Table of maximum shift of a host atom, defect formation energy and outward shift of the neighbours for point defects in crystals that contain nitrogen

Below are the maximum shift of a host atom, defect formation energy and outward shift of the neighbours of 11 point defects in crystals that contain nitrogen. None of these numbers are measured. They come from SevenNet-l3i5+D3(BJ) calculations done in SevenNet.

```
crystal     crystal structure                                             defect  max. shift of a host atom (Å)  defect formation energy (eV)  mean outward shift of neighbours (Å)
ZnN2O6                   Pa-3                        O vacancy, cell of 35 atoms                          0.240                          1.31                                  -0.1
NaNO2                    Imm2                        N vacancy, cell of 31 atoms                          0.986                          1.77                                  -0.6
Al5GaN6                    Cm  Ga-on-Al antisite (site 2 of 5), cell of 36 atoms                          0.055                          1.91                                   0.1
Sc3Al2GaN6                 R3                Ga-on-Sc antisite, cell of 24 atoms                          0.131                          2.15                                  -0.1
AlN                  wurtzite                        N vacancy, cell of 35 atoms                          0.125                          3.41                                  -0.1
Ta3NbN4                  Cmm2         Ta vacancy (site 1 of 2), cell of 31 atoms                          0.100                          3.82                                   0.1
AlGaInN3                 P3m1         In vacancy (site 2 of 2), cell of 35 atoms                          0.199                          5.51                                   0.0
AlIn2N3                  P3m1         In vacancy (site 2 of 4), cell of 35 atoms                          0.122                          6.90                                   0.0
Hf3Si3N8                   R3                       Si vacancy, cell of 27 atoms                          1.069                          6.97                                   0.5
YSc3InN5                 Imm2         Sc vacancy (site 3 of 3), cell of 29 atoms                          0.231                          7.47                                   0.2
YSc3In2N6                Pmm2         Sc vacancy (site 3 of 3), cell of 23 atoms                          0.225                          7.53                                   0.2
```

The Sc vacancy in YSc3In2N6 has the highest defect formation energy, at 7.53 eV, while the O vacancy in ZnN2O6 has the lowest, at 1.31 eV. If you compare outward shifts of the neighbours and defect formation energies, the crystals with the larger outward shifts of the neighbours mostly also have the higher defect formation energies. An example that does not fit is the Ga-on-Al antisite in Al5GaN6 against the N vacancy in AlN: 0.1 Å against -0.1 Å in outward shift of the neighbours, but 1.91 eV against 3.41 eV in defect formation energy, so the defect formation energy of the Ga-on-Al antisite in Al5GaN6 is lower. The Ta vacancy in Ta3NbN4 and the In vacancy in AlIn2N3 are another exception: the Ta vacancy in Ta3NbN4 has the larger outward shift of the neighbours of the two (0.1 Å against 0.0 Å), yet its defect formation energy is lower, at 3.82 eV compared with 6.90 eV for the In vacancy in AlIn2N3. Splitting the table helps here: the 4 crystals that contain indium average 6.85 eV in defect formation energy, the others 3.05 eV.